# Films with (100) faces, with computed minimum direct gap and electron affinity

Listed below are the minimum direct gap and electron affinity of 16 films with (100) faces. None of the values is taken from experiment: each was calculated with PBE+D3, with GPAW used for the runs. The crystal structures had been relaxed with PBEsol before these calculations were made.

```
crystal          crystal structure                    film  minimum direct gap (eV)  electron affinity (eV)
Si5C(100)                    I-4m2         7.1 Å, H-capped                     0.19                     3.8
Al3Cu2AgO6(100)               C2/m                  12.9 Å                     0.47                     5.0
Sn3PbO8(100)                  Cmmm                  10.2 Å                     0.50                     6.6
SnSiO4(100)                 Pmn2_1                   8.9 Å                     0.58                     5.8
AgIO4(100)                   I-42m                  10.4 Å                     0.62                     6.0
AlGa2P3(100)                 I-4m2                   5.8 Å                     0.68                     5.1
Ga3As2P(100)                  Imm2                   7.9 Å                     1.30                     3.9
AlGa2As2P(100)               I-4m2                   4.0 Å                     1.69                     3.7
Ga2O3(100)                    C2/m                  17.9 Å                     2.29                     4.7
BaPbH2Cl2(100)                   –  9 Å, Pb at the surface                     2.31                     2.8
GaAlN2(100)                 Pmn2_1                   9.4 Å                     2.49                     3.4
BaHCl(100)                       –  9 Å, Ba at the surface                     3.61                     1.3
BaCaH2Cl2(100)                   –  9 Å, Ca at the surface                     3.98                     2.1
BaSrH2Cl2(100)                   –  9 Å, Sr at the surface                     4.04                     1.6
Mg3H2Cl4(100)               I4/mmm                  10.9 Å                     4.28                     3.3
Na5Br2Cl3(100)                C2/m                   9.1 Å                     4.41                     2.0
```

As a rule, though not without exceptions, the minimum direct gap is smaller for those crystals whose electron affinity is larger. An exception to this is found in AgIO4(100) and Si5C(100). The electron affinity of AgIO4(100) is larger (6.0 eV against 3.8 eV), yet its minimum direct gap is larger, at 0.62 eV compared with 0.19 eV. Of the crystals listed, Na5Br2Cl3(100) has the largest minimum direct gap (4.41 eV), while Si5C(100) has the smallest minimum direct gap (0.19 eV).